Using VASP at the r2SCAN level, we calculated the work function and mean nearest-neighbour distance of 14 films with (001) faces. The values are listed below.

| crystal | crystal structure | film | work function (eV) | mean nearest-neighbour distance (Å) |
|---|---|---|---|---|
| YS(001) | rock salt | 5.5 Å | 2.6 | 2.76 |
| Ti2Cu(001) | I4/mmm | 10.6 Å | 4.0 | 2.67 |
| In(001) | I4/mmm | 11.3 Å | 4.1 | 3.33 |
| GaAu(001) | Pnma | 6.3 Å | 4.2 | 2.58 |
| HfNi2Si(001) | Pmma | 6.0 Å | 4.2 | 2.39 |
| NbIrSi(001) | Pnma | 14.5 Å | 4.3 | 2.48 |
| NiSi(001) | Pnma | 5.5 Å | 4.3 | 2.22 |
| CsO2(001) | I4/mmm | 17.9 Å | 4.3 | 1.87 |
| TiNbSi4(001) | C2/m | 7.2 Å | 4.4 | 2.46 |
| TiCu2(001) | Cmcm | 4.4 Å | 4.6 | 2.51 |
| IrGe(001) | Pnma | 9.4 Å | 4.6 | 2.46 |
| BeAu(001) | P2_13 | 4.7 Å | 4.7 | 2.33 |
| NiAs2(001) | Pnnm | 8.9 Å | 5.0 | 2.28 |
| PtO2(001) | Pnnm | 6.3 Å | 5.8 | 1.95 |

The largest work function here is that of PtO2(001), 5.8 eV, and the smallest is found for YS(001), 2.6 eV. There is a general tendency for the mean nearest-neighbour distance to fall as the work function rises: a larger work function mostly goes with a smaller mean nearest-neighbour distance. Compare TiCu2(001) with HfNi2Si(001): TiCu2(001) has the larger work function (4.6 eV against 4.2 eV) but the larger mean nearest-neighbour distance (2.51 Å against 2.39 Å). Another pair that breaks the pattern is BeAu(001) and CsO2(001). Although BeAu(001) has the larger work function, at 4.7 eV compared with 4.3 eV, its mean nearest-neighbour distance of 2.33 Å is larger than that of CsO2(001), which is 1.87 Å.